The table below lists the layer spacing, ionisation energy and electron affinity of 11 sheets that contain antimony, all calculated with r2SCAN+D3(BJ) in VASP.

| crystal | form | layer spacing (Å) | ionisation energy (eV) | electron affinity (eV) |
|---|---|---|---|---|
| Sb4Te3Se3 | 2 layers | 10.037 | 5.06 | 4.5 |
| Bi2Sb2Te5Se | 2 layers | 10.405 | 5.11 | 4.5 |
| BiSbTe2Se | 2 layers | 10.256 | 5.13 | 4.4 |
| Sb6Te7Se2 | 2 layers | 10.249 | 4.98 | 4.4 |
| Sb4Te5Se | 3 layers | 10.287 | 4.79 | 4.4 |
| BiSbTe3 | 2 layers | 10.460 | 5.05 | 4.3 |
| Sb2Te3 | 3 layers | 10.354 | 4.73 | 4.2 |
| SbBr3 | 4 layers | 6.381 | 6.87 | 3.9 |
| InSbS | 4 layers | 5.631 | 5.28 | 3.8 |
| Sb2S2O | 2 layers | 5.382 | 5.46 | 3.6 |
| SbPO4 | 2 layers | 5.120 | 6.69 | 2.1 |

Of all the crystals listed, BiSbTe3 has the largest layer spacing (10.460 Å) and SbPO4 the smallest layer spacing (5.120 Å). Where the ionisation energy is higher, the layer spacing is usually smaller.

The rule does not hold for every pair. Bi2Sb2Te5Se has a higher ionisation energy than Sb6Te7Se2 (5.11 eV against 4.98 eV), yet a larger layer spacing (10.405 Å against 10.249 Å). A mean layer spacing of 10.293 Å for the 7 crystals that contain tellurium stands against 5.628 Å for all the others.